# The mean nearest-neighbour distance, surface energy, density of states near the Fermi level and net spin moment per atom of films with (001) faces that contain iron

Calculations with PBE in GPAW supplied the mean nearest-neighbour distance, surface energy, density of states near the Fermi level and net spin moment per atom for the 12 films with (001) faces that contain iron listed here.

| crystal | crystal structure | film | mean nearest-neighbour distance (Å) | surface energy (J/m²) | DOS within 0.2 eV of the Fermi level (states/eV per atom) | net moment per atom (μB) |
|---|---|---|---|---|---|---|
| MnFeO2(001) | I4_1/amd | 8.9 Å | 2.154 | 0.42 | 0.6 | 2.136 |
| Fe2CuAuBi2(001) | P-4m2 | 7.6 Å | 2.704 | 0.42 | 1.0 | 0.902 |
| FeGe(001) | P2_13 | 9.3 Å | 2.396 | 1.31 | 0.9 | 0.828 |
| Fe2SiGe(001) | P2_1 | 13.8 Å | 2.332 | 1.79 | 0.8 | 0.691 |
| FeMoGe2(001) | P2_1 | 9.8 Å | 2.403 | 1.82 | 0.8 | 0.408 |
| MnFe2CoNi2(001) | P2/m | 6.1 Å | 2.442 | 1.87 | 0.7 | 2.054 |
| Fe2CoNi(001) | Cmcm | 6.2 Å | 2.422 | 2.03 | 0.9 | 2.046 |
| Fe2MoB4(001) | Immm | 6.3 Å | 1.952 | 2.37 | 0.5 | 0.487 |
| FeCo4(001) | Immm | 18.9 Å | 2.449 | 2.43 | 1.0 | 1.853 |
| Fe2Ni(001) | I4/mmm | 5.5 Å | 2.497 | 2.49 | 1.0 | 2.141 |
| Fe(001) | bcc | 17.0 Å | 2.457 | 2.55 | 1.1 | 2.389 |
| FeB(001) | Pnma | 6.0 Å | 1.901 | 2.70 | 0.6 | 0.906 |

The mean nearest-neighbour distance ranges from 1.901 Å for FeB(001) to 2.704 Å for Fe2CuAuBi2(001). A larger mean nearest-neighbour distance usually goes along with a higher density of states near the Fermi level, although the pattern is not strict.

One departure from the rule concerns MnFe2CoNi2(001) and FeGe(001). Although MnFe2CoNi2(001) has the larger mean nearest-neighbour distance (2.442 Å, compared with 2.396 Å), its density of states near the Fermi level of 0.7 states/eV per atom is lower than the 0.9 states/eV per atom of FeGe(001). Similar mean nearest-neighbour distances of 2.442 Å and 2.457 Å conceal a clear difference in density of states near the Fermi level between MnFe2CoNi2(001) and Fe(001): 0.7 states/eV per atom compared with 1.1 states/eV per atom.